This table holds calculated minimum direct gap, mean nearest-neighbour distance and ionisation energy for 14 films with (001) faces, obtained with PBEsol in VASP 6.6.1.

| crystal | crystal structure | film | minimum direct gap (eV) | mean nearest-neighbour distance (Å) | ionisation energy (eV) |
|---|---|---|---|---|---|
| BeO(001) | P4_2/mnm | 6.7 Å | 5.3 | 1.5798 | 6.9 |
| BaLaScHfO6(001) | – | 9 Å, Sc at the surface | 3.7 | 2.1132 | 5.9 |
| ZnF2(001) | – | 8 Å, Zn at the surface | 3.6 | 1.9418 | 7.5 |
| Mg2ZnO3(001) | I4/mmm | 19.0 Å | 3.2 | 2.1011 | 4.5 |
| CsAgCl2(001) | – | 11 Å, Ag at the surface | 2.7 | 2.7394 | 5.4 |
| LaGaO3(001) | Pnma | 8.3 Å | 2.7 | 2.0232 | 6.0 |
| SiGeO4(001) | P2_1/c | 9.4 Å | 2.6 | 1.7317 | 7.2 |
| HfO2(001) | rutile | 4.8 Å | 2.6 | 1.9831 | 4.8 |
| LiGaO2(001) | I4_1/amd | 8.5 Å | 2.0 | 1.9732 | 5.6 |
| Mg4ZnO5(001) | Immm | 14.9 Å | 1.9 | 2.0632 | 4.6 |
| TiO2(001) | I4_1/amd | 12.0 Å | 1.8 | 1.9292 | 6.2 |
| Sr3Cd2S5(001) | – | 15 Å, Cd at the surface | 1.0 | 2.7889 | 6.1 |
| GeO2(001) | rutile | 11.6 Å | 0.7 | 1.8356 | 6.9 |
| SnO2(001) | Pbcn | 13.1 Å | 0.6 | 2.0292 | 7.3 |

We saw no clear link between the ionisation energy and the minimum direct gap of these crystals. SiGeO4(001) and SnO2(001) had nearly the same ionisation energy, 7.2 eV and 7.3 eV, but clearly different minimum direct gap: 2.6 eV against 0.6 eV. Of all entries, the minimum direct gap was largest for BeO(001) (5.3 eV) and smallest for SnO2(001) (0.6 eV).